## Maximum atomic spin moment and formation energy for crystals of space group Immm

For a first look at crystals of space group Immm, the table shows the maximum atomic spin moment and formation energy of 10 of them, as calculated with PBE+U in VASP 6.6.1. Unlike the other columns, the mean atomic mass is not calculated from the crystal structure but from the formula alone.

```
crystal     mean atomic mass (u)  max. spin moment of an atom (μB)  formation energy (eV/atom)
EuFe10W2                    82.9                              6.70                       0.121
CaEu2Zn8                    78.8                              6.75                      −0.250
Gd6GaRu2                   135.0                              7.01                      −0.296
Eu3Zn4Si4                   75.4                              6.73                      −0.413
MnZn2O3                     38.9                              4.59                      −1.744
Ba2CrCu2O5                  53.4                              3.44                      −1.925
SrCr4CdO8                   38.3                              2.95                      −2.156
Sr3CoSb2O9                  47.3                              2.68                      −2.443
BaSrCr4O8                   40.1                              2.86                      −2.446
Rb2VAuF8                    47.6                              1.87                      −2.520
```

Crystals with a larger maximum atomic spin moment mostly have a higher formation energy as well. Gd6GaRu2 and EuFe10W2 go against this. With 7.01 μB, Gd6GaRu2 has the larger maximum atomic spin moment (for EuFe10W2 it is 6.70 μB), but the formation energy of Gd6GaRu2, −0.296 eV/atom, is lower than that of EuFe10W2, 0.121 eV/atom. The maximum atomic spin moment runs from 1.87 μB for Rb2VAuF8 up to 7.01 μB for Gd6GaRu2.